## Crystals of two elements and their computed formation energy and volume per atom

For 9 crystals of two elements, the following table gives the formation energy and volume per atom. These values come from calculations with PET-OMat-S, carried out in UPET 0.3.1.

```
crystal,structure,formation energy (eV/atom),volume per atom (Å³)
Si2C,Imma,0.45,12.527
Si7Ge,Cmm2,0.10,21.929
CoCu3,Cmme,0.08,11.638
Ti3Mn,Cmmm,-0.02,15.388
NbRe,Cmmm,-0.15,16.473
CaIn2,cubic Laves,-0.38,28.085
VSi2,P6_422,-0.48,12.810
MnB,Pnma,-0.53,8.378
ZrN,zinc blende,-1.48,15.363
```

The two ends of the table in volume per atom are CaIn2, with 28.085 Å³, and MnB, with 8.378 Å³, the former having the largest volume per atom and the latter the smallest volume per atom. Knowing the volume per atom of a crystal in this table tells us little about its formation energy, since the two are not related in any evident way. A close similarity in volume per atom does not guarantee one in formation energy. Ti3Mn (15.388 Å³) and ZrN (15.363 Å³) are a case in point, with a formation energy of -0.02 eV/atom and -1.48 eV/atom.